# Minimum direct gaps across crystals that contain sulfur

Here are 11 crystals that contain sulfur with their minimum direct gaps. The values come from HSE06@PBE calculations run in GPAW 26.7.0. The geometries used here were relaxed with PBE+D3(BJ) first. Mean atomic mass comes from the formula alone, not from the calculations.

```
crystal	mean atomic mass (u)	minimum direct gap (eV)
Al4Se3S (P3m1)	47	3.058
Sn3SeS5 (R3)	66	2.059
Sn2SeS3 (Pmc2_1)	69	1.535
ZrHf2S6 (P-31m)	71	2.564
Zr2Se3S (P-3m1)	75	1.890
Mo2TeSeS2 (P3m1)	77	1.871
Pt2Sn2SeS7 (P3m1)	78	1.859
GaTlS2 (P-6m2)	85	0.904
Hf3SeS5 (Cm)	86	1.750
Hf5Se7S3 (Cm)	103	1.342
Bi4Se5S (Pm)	126	0.683
```

The minimum direct gap runs from 0.683 eV for Bi4Se5S up to 3.058 eV for Al4Se3S. There is a rough inverse trend. A higher mean atomic mass usually comes with a smaller minimum direct gap. Mo2TeSeS2 and Sn2SeS3 go against this. Mo2TeSeS2 has the higher mean atomic mass of the two (77 u against 69 u), yet its minimum direct gap is larger: 1.871 eV against 1.535 eV.